This page gives calculated volume per atom, maximum zone-centre phonon frequency without LO shift and lattice parameter c for 7 crystals of the WC type that contain aluminium. The calculations were done in VASP 6.6.1 at the r2SCAN level.

```
crystal	volume per atom (Å³)	max. phonon at Γ, no LO shift (cm⁻¹)	c (Å)
AlW	15.418	380.49	4.44
TaAl	17.033	336.71	4.62
NbAl	17.177	341.68	4.63
AlAg	16.376	260.12	4.42
TiAl	16.507	353.12	4.63
HfAl	19.367	305.14	4.81
ZrAl	19.951	305.23	4.92
```

On the whole, the volume per atom and the lattice parameter c go up together: a larger volume per atom tends to come with a larger lattice parameter c. TaAl and TiAl go the other way. Although the volume per atom of TaAl (17.033 Å³) is larger than that of TiAl (16.507 Å³), the lattice parameter c of TaAl (4.62 Å) is smaller than that of TiAl (4.63 Å). The volume per atom ranges from 15.418 Å³ for AlW up to 19.951 Å³ for ZrAl. Down the group, the volume per atom moves back and forth rather than steadily: TiAl 16.507 Å³, ZrAl 19.951 Å³, HfAl 19.367 Å³.